Calculated density, formation energy and volume per atom of crystals of space group Cmcm

Using VASP with r2SCAN, we computed the density, formation energy and volume per atom for a set of 9 crystals of space group Cmcm, listed in the table that follows. Unlike the other columns, the mean atomic mass is taken straight from the formula.

```
crystal  mean atomic mass (u)  density (g/cm³)  formation energy (eV/atom)  volume per atom (Å³)
SrTlI3                 134.54              5.1                      -1.623                  43.8
CsAuSe                 136.28              6.1                      -0.899                  36.9
LaCoSi2                 63.50              5.9                      -0.702                  17.9
ZrHfAl6                 53.95              5.3                      -0.487                  17.0
CrNO4                   21.67              2.6                      -0.863                  13.6
Y3TaO7                  50.88              6.4                      -3.747                  13.1
FePO4                   25.14              3.9                      -2.132                  10.7
MoB                     53.38              8.6                      -0.507                  10.3
MnHO2                   21.99              4.2                      -1.660                   8.7
```

At the top of the range, the volume per atom of SrTlI3 is largest, at 43.8 Å³. At the bottom sits MnHO2, with 8.7 Å³. Crystals with a higher mean atomic mass mostly have a larger volume per atom as well, though the trend is not strict.

An exception to this trend shows up with MoB and CrNO4. Although MoB has the higher mean atomic mass of the two (53.38 u against 21.67 u), its volume per atom is smaller, at 10.3 Å³ against 13.6 Å³. Splitting the table helps here: crystals that contain oxygen (4 of them) average 11.5 Å³ in volume per atom, the remaining ones 25.2 Å³.